# Formation energy and volume per atom for crystals of two elements

We calculated the formation energy and volume per atom of 6 crystals of two elements. The method was revPBE+D3(BJ), and the program was CP2K. The results are in the table. We did not calculate the mean atomic mass. We read it off the chemical formula.

```
crystal	structure	formation energy (eV/atom)	mean atomic mass (u)	volume per atom (Å³)
MgF2	Imma	-3.208	20.8	19.605
SnS2	CdI2 type	-0.571	60.9	21.481
ZnAg	CsCl type	-0.068	86.6	14.895
ZnTe	wurtzite	-0.442	96.5	27.898
TeSe	C2	-0.010	103.3	27.153
AgTe3	Im-3m	-0.001	122.7	27.294
```

The largest volume per atom belonged to ZnTe. It came to 27.898 Å³. The smallest belonged to ZnAg, at 14.895 Å³. A higher mean atomic mass generally went with a larger volume per atom. This was a tendency, not a strict rule. An exception appeared with ZnAg. Its mean atomic mass of 86.6 u exceeded the 20.8 u of MgF2. Its volume per atom of 14.895 Å³ was nonetheless smaller than that of MgF2, which was 19.605 Å³. Among the crystals that contain tellurium, 3 in all, the volume per atom averaged 27.448 Å³. The remaining crystals averaged 18.660 Å³.